### Calculated maximum shift of a host atom, gap between filled and empty levels and outward shift of the neighbours of point defects in crystals that contain zinc

For 11 point defects in crystals that contain zinc I calculated the maximum shift of a host atom, gap between filled and empty levels and outward shift of the neighbours with PBE, using the unnamed code, and the following table sets out the results.

| crystal | crystal structure | defect | max. shift of a host atom (Å) | gap between filled and empty levels (eV) | mean outward shift of neighbours (Å) |
|---|---|---|---|---|---|
| MgZnGe4O10 | Amm2 | O vacancy (site 6 of 6), cell of 47 atoms | 0.8 | 1.554 | 0.081 |
| Zn2SeS | P3m1 | S-on-Se antisite (site 2 of 2), cell of 32 atoms | 0.1 | 1.358 | -0.080 |
| ZnHgSiSe4 | I-4 | Si-on-Se antisite, cell of 35 atoms | 0.9 | 0.973 | -0.056 |
| MgZn2O3 | P3m1 | O vacancy (site 5 of 6), cell of 35 atoms | 0.3 | 0.857 | -0.072 |
| Zn5CdO6 | P3m1 | O vacancy (site 6 of 6), cell of 35 atoms | 0.3 | 0.290 | -0.174 |
| Li2ZnSeO | P4/mmm | Se-on-Zn antisite, cell of 40 atoms | 0.4 | 0.021 | 0.033 |
| ZnSiP2 | I-42d | Zn-on-P antisite, cell of 32 atoms | 0.2 | 0.000 | 0.130 |
| Zn5Cd2O7 | R3m | Zn vacancy (site 3 of 5), cell of 41 atoms | 0.3 | 0.000 | 0.291 |
| Mg3ZnO4 | Cmmm | Mg vacancy (site 1 of 2), cell of 31 atoms | 0.1 | 0.000 | 0.131 |
| Zn3Hg3Te2Se3S | P31m | Hg-on-Zn antisite, cell of 36 atoms | 0.2 | 0.000 | 0.167 |
| ZnCdGeSnO6 | R3 | Ge vacancy, cell of 39 atoms | 0.9 | 0.000 | 0.544 |

Where the outward shift of the neighbours is larger, the gap between filled and empty levels is mostly smaller. Compare the O vacancy in MgZnGe4O10 and the O vacancy in Zn5CdO6. The outward shift of the neighbours is 0.081 Å for the O vacancy in MgZnGe4O10 and -0.174 Å for the O vacancy in Zn5CdO6, the gap between filled and empty levels 1.554 eV and 0.290 eV. Here the crystal with the larger outward shift of the neighbours has the larger gap between filled and empty levels, contrary to the trend.